Each of the 14 crystals that contain zirconium in the table was calculated with r2SCAN using the unnamed code, and the columns give their effective electron mass and density.

\begin{tabular}{lrr}
\hline
crystal & electron mass (mₑ) & density (g/cm³) \\
\hline
Ba2ZrTiO6 (Fm-3m) & 0.7 & 6.2 \\
ZrSi3C4 (P3m1) & 0.7 & 4.0 \\
SrZrAl2O6 (P4/mmm) & 0.7 & 5.5 \\
Zr3HfO8 (I4/mmm) & 0.9 & 7.3 \\
ZrHf5Ni3Pt3Ge6 (Pmm2) & 0.6 & 11.2 \\
ZrHf2SnPb4O12 (Amm2) & 0.3 & 9.3 \\
Ba4CaZr5O15 (Cmmm) & 0.5 & 5.8 \\
Zr2TiSnO8 (I-42m) & 1.4 & 6.0 \\
Zr2TiO6 (P-3m1) & 2.0 & 5.8 \\
Ba4Zr3SnO12 (P4/mmm) & 0.6 & 6.4 \\
BaZrAl2O6 (P4/mmm) & 0.7 & 6.0 \\
ZrSO (P4/nmm) & 0.4 & 5.6 \\
BaSrZr2O6 (Fm-3m) & 0.5 & 5.7 \\
BaSc2ZrO6 (P4/mmm) & 0.8 & 5.3 \\
\hline
\end{tabular}

If the crystals are sorted by density, their effective electron mass shows no clear pattern. If we separate the 3 crystals that contain titanium from the others, their mean effective electron mass is 1.4 mₑ against 0.6 mₑ. The largest effective electron mass in the table belongs to Zr2TiO6 (2.0 mₑ), the smallest to ZrHf2SnPb4O12 (0.3 mₑ).